Tungsten vacancies: defect formation energy, maximum atomic spin moment and outward shift of the neighbours

PBEsol calculations in VASP 6.6.1 supplied the defect formation energy, maximum atomic spin moment and outward shift of the neighbours of the 6 tungsten vacancies in the following table.

```json
[
  {"crystal": "MnWO4", "crystal structure": "P2/c", "defect": "W vacancy, cell of 23 atoms", "defect formation energy (eV)": 6.1, "max. spin moment of an atom (μB)": 3.539, "mean outward shift of neighbours (Å)": 0.293},
  {"crystal": "ZnCdW2O8", "crystal structure": "P2", "defect": "W vacancy (6-fold site), cell of 23 atoms", "defect formation energy (eV)": 17.1, "max. spin moment of an atom (μB)": 0.983, "mean outward shift of neighbours (Å)": 0.240},
  {"crystal": "CrWO4", "crystal structure": "P-42_1m", "defect": "W vacancy, cell of 23 atoms", "defect formation energy (eV)": 4.7, "max. spin moment of an atom (μB)": 2.273, "mean outward shift of neighbours (Å)": 0.103},
  {"crystal": "WO3", "crystal structure": "P4/mmm", "defect": "W vacancy, +2% biaxial strain in the (001) plane, cell of 31 atoms", "defect formation energy (eV)": 9.3, "max. spin moment of an atom (μB)": 0.657, "mean outward shift of neighbours (Å)": 0.065},
  {"crystal": "Al5NiW2", "crystal structure": "P4/mmm", "defect": "W vacancy (next to 12 Al), cell of 31 atoms", "defect formation energy (eV)": 0.2, "max. spin moment of an atom (μB)": 0.000, "mean outward shift of neighbours (Å)": 0.047},
  {"crystal": "W3MoO12", "crystal structure": "P4", "defect": "W vacancy (site 3 of 3), cell of 31 atoms", "defect formation energy (eV)": 17.0, "max. spin moment of an atom (μB)": 0.299, "mean outward shift of neighbours (Å)": -0.417}
]
```

The outward shift of the neighbours and the maximum atomic spin moment broadly go together: crystals whose outward shift of the neighbours is larger mostly have a larger maximum atomic spin moment. The tendency fails for the W vacancy in ZnCdW2O8 relative to the W vacancy in CrWO4: the outward shift of the neighbours is larger for the W vacancy in ZnCdW2O8 (0.240 Å, as against 0.103 Å), whereas the maximum atomic spin moment is smaller (0.983 μB, as against 2.273 μB). The W vacancy in MnWO4 shows the largest outward shift of the neighbours in the table (0.293 Å), the W vacancy in W3MoO12 the smallest (-0.417 Å).

The defects are neutral, and their energies refer to atoms exchanged with the pure elements.